## Calculated density and volume per atom of crystals that contain silicon

The table lists the density and volume per atom of 9 crystals that contain silicon, calculated with MACE-MPA-0 in MACE 0.3.16. Unlike the other columns, the mean atomic mass is fixed by the chemical formula.

\begin{tabular}{lrrrr}
\hline
crystal & structure & mean atomic mass (u) & density (g/cm³) & volume per atom (Å³) \\
\hline
SiO2 & Pnma & 20 & 2.64 & 12.579 \\
CoCu2SiS4 & I-42m & 43 & 4.01 & 17.712 \\
ZrSiO & P4/nmm & 45 & 5.61 & 13.347 \\
ZrTiSi2 & Pmmm & 49 & 4.90 & 16.550 \\
Si2GeSn & P3m1 & 62 & 4.15 & 24.750 \\
ZrSiSnC & P3m1 & 63 & 6.04 & 17.182 \\
NiPt2RuSi4 & Pm & 83 & 9.65 & 14.240 \\
Pt8Si7Ge & Pm & 114 & 12.35 & 15.381 \\
Pt4SiGe & P-6 & 147 & 15.95 & 15.292 \\
\hline
\end{tabular}

A higher density generally goes with a higher mean atomic mass. ZrSiO and Si2GeSn run against this tendency. ZrSiO has the higher density, 5.61 g/cm³ against 4.15 g/cm³, but its mean atomic mass, 45 u, is lower than the 62 u of Si2GeSn. Although the atoms of Si2GeSn are heavier on average than those of ZrSiO, the density of Si2GeSn is lower. This follows from the volume per atom, which is 24.750 Å³ for Si2GeSn and 13.347 Å³ for ZrSiO. Since density is mean atomic mass over volume per atom, the larger volume accounts for the difference.